### Summary of computed maximum gap near the Fermi level and substitution energy for point defects in crystals that contain magnesium

For 11 point defects in crystals that contain magnesium, the maximum gap near the Fermi level and substitution energy were calculated with PBE using SIESTA. The results are given in the table below.

```
crystal,crystal structure,defect,max. gap near the Fermi level (eV),substitution energy (eV)
MgZn4CdO6,P3m1,"Al-doped, cell of 36 atoms",0.34,-2.8
CaMgAsBr,Pmm2,"S-doped, cell of 32 atoms",1.01,-0.8
MgZn2CdO4,P3m1,"F-doped, cell of 32 atoms",0.29,-0.3
MgSnAs2,I-42d,"Ga-doped, cell of 32 atoms",0.51,0.3
MgZnCd2Te4,I-4,"Al-doped, cell of 32 atoms",1.08,0.9
MgTe2,Pa-3,"As-doped, cell of 24 atoms",1.00,1.1
MgZn2Cd2O5,R3m,"Sb-doped, cell of 30 atoms",0.76,1.2
Mg2SeS,P3m1,"Br-doped, cell of 32 atoms",2.64,1.5
MgO,wurtzite,"In-doped, cell of 36 atoms",2.54,3.9
MgZnAl4O8,Cm,"Sn-doped, cell of 28 atoms",2.00,4.6
Mg2Zr3O8,P6_3mc,"Bi-doped, cell of 26 atoms",2.45,8.3
```

- On the whole, the substitution energy and the maximum gap near the Fermi level rose together: crystals whose substitution energy was higher mostly also had a larger maximum gap near the Fermi level.
- For Ga-doped MgSnAs2 and S-doped CaMgAsBr, the relation was reversed: Ga-doped MgSnAs2 had the higher substitution energy (0.3 eV, compared with −0.8 eV), yet its maximum gap near the Fermi level (0.51 eV) was smaller than that of S-doped CaMgAsBr (1.01 eV).
- Sb-doped MgZn2Cd2O5 and Al-doped MgZnCd2Te4 were also an exception: Sb-doped MgZn2Cd2O5 had the higher substitution energy (1.2 eV against 0.9 eV), yet its maximum gap near the Fermi level was smaller than that of Al-doped MgZnCd2Te4 (0.76 eV against 1.08 eV).
- The substitution energy ranged from −2.8 eV for Al-doped MgZn4CdO6 to 8.3 eV for Bi-doped Mg2Zr3O8.
- The mean substitution energy was −0.2 eV among the 4 crystals that contain cadmium and 2.7 eV among those that did not.

Only neutral defects were considered, with energies referenced to exchange of atoms with the pure elements.